Films that contain cobalt compared by maximum atomic spin moment and mean nearest-neighbour distance

For 9 films that contain cobalt, the maximum atomic spin moment and mean nearest-neighbour distance given here were calculated with PBEsol, using GPAW.

| crystal | crystal structure | film | max. spin moment of an atom (μB) | mean nearest-neighbour distance (Å) |
|---|---|---|---|---|
| Al2CoRu(110) | P4/mmm | 6.2 Å | 0.6 | 2.4835 |
| CsCoCuS2(100) | I-4m2 | 7.7 Å | 1.9 | 2.4547 |
| AlCo2Ir(010) | Immm | 4.1 Å | 1.5 | 2.4183 |
| FeCo(110) | CsCl type | 5.9 Å | 2.8 | 2.3981 |
| CoCu(11-20) | R-3m | 4.9 Å | 1.8 | 2.3718 |
| CoSi(110) | CsCl type | 11.7 Å | 0.6 | 2.3376 |
| CdCoF4(010) | Cmmm | 13.9 Å | 2.6 | 2.0612 |
| CoF2(001) | rutile | 6.4 Å | 2.6 | 1.9187 |
| Co2C(100) | Pnnm | 10.8 Å | 0.9 | 1.8730 |

No consistent relation between the mean nearest-neighbour distance and the maximum atomic spin moment can be seen in these data. A similar mean nearest-neighbour distance does not imply a similar maximum atomic spin moment: AlCo2Ir(010) and FeCo(110), at 2.4183 Å and 2.3981 Å, have maximum atomic spin moment values of 1.5 μB and 2.8 μB.